Below are the band gap, Young's modulus and Poisson's ratio of 7 crystals of space group P-3m1 that contain bismuth, obtained from PBEsol calculations in the unnamed plane-wave code.

```
crystal     band gap (eV)  Young's modulus (GPa)  Poisson's ratio
Bi2Se3                0.4                   32.7            0.295
AgPtBi2               0.0                   66.8            0.372
Ba2Ag2BiAs            0.0                   66.2            0.255
Ni2SnBi               0.0                  128.9            0.316
CaMg2Bi2              0.5                   59.2            0.240
BaSrLi2Bi2            0.3                   56.7            0.191
LaAl2BiO6             2.1                   96.6            0.399
```

Among these crystals, the Poisson's ratio is highest for LaAl2BiO6 (0.399) and lowest for BaSrLi2Bi2 (0.191). Crystals with a higher Young's modulus tend to have a higher Poisson's ratio as well. One departure from this trend concerns CaMg2Bi2 and Bi2Se3. Although the Young's modulus of CaMg2Bi2 is higher (59.2 GPa versus 32.7 GPa), its Poisson's ratio is lower (0.240 versus 0.295).